Results for oxygen-doped crystals that contain nitrogen: change in volume per atom and distance to the site's neighbours

This entry records the change in volume per atom and distance to the site's neighbours of 15 oxygen-doped crystals that contain nitrogen. The values came from MACE-MPA-0 calculations run in MACE 0.3.16.

```
crystal   crystal structure                                                                 defect  change in volume (%)  mean distance to neighbours (Å)
Ti3CN2                P-3m1                                              O-doped, cell of 24 atoms                   0.7                           2.2089
Hf4C3N               P4/mmm     O-doped, +1.6% biaxial strain in the (001) plane, cell of 32 atoms                   0.0                           2.3862
HfTiCN                 P4mm                                              O-doped, cell of 32 atoms                   0.2                           2.2627
Sc4AlN5                I4/m                                              O-doped, cell of 30 atoms                  −0.3                           2.2842
GaInAsN                 R3m                                              O-doped, cell of 28 atoms                   1.0                           1.9503
Hf3TiN4               Pm-3m                                              O-doped, cell of 32 atoms                   0.4                           2.3577
InN                  Cmc2_1  O-doped, −2.25% biaxial strain in the (11-20) plane, cell of 32 atoms                   0.3                           2.2455
Si3N4                 I-43d                                              O-doped, cell of 28 atoms                   0.4                           1.8415
Hf3Si3N8               R-3m                                              O-doped, cell of 28 atoms                   0.2                           2.0979
YSc2N3                P-3m1                                              O-doped, cell of 24 atoms                  −0.7                           2.3754
Ta2CN                  Pmma                                              O-doped, cell of 32 atoms                   0.5                           2.2977
Hf2CN                P4/mmm                                              O-doped, cell of 32 atoms                   0.1                           2.3376
GaAlN2               Pmn2_1                                              O-doped, cell of 32 atoms                   0.7                           2.0263
Zn3N2                  Ia-3                                              O-doped, cell of 40 atoms                   0.6                           2.2433
Ba3NaN             P6_3/mmc                                              O-doped, cell of 30 atoms                  −1.9                           2.7874
```

The distance to the site's neighbours was largest for O-doped Ba3NaN (2.7874 Å) and smallest for O-doped Si3N4 (1.8415 Å). In most cases, a crystal with a larger change in volume per atom showed a smaller distance to the site's neighbours. O-doped Ta2CN and O-doped Hf3Si3N8 were one exception. Although O-doped Ta2CN had the larger change in volume per atom (0.5 %, against 0.2 % for O-doped Hf3Si3N8), its distance to the site's neighbours of 2.2977 Å was larger than the 2.0979 Å of O-doped Hf3Si3N8.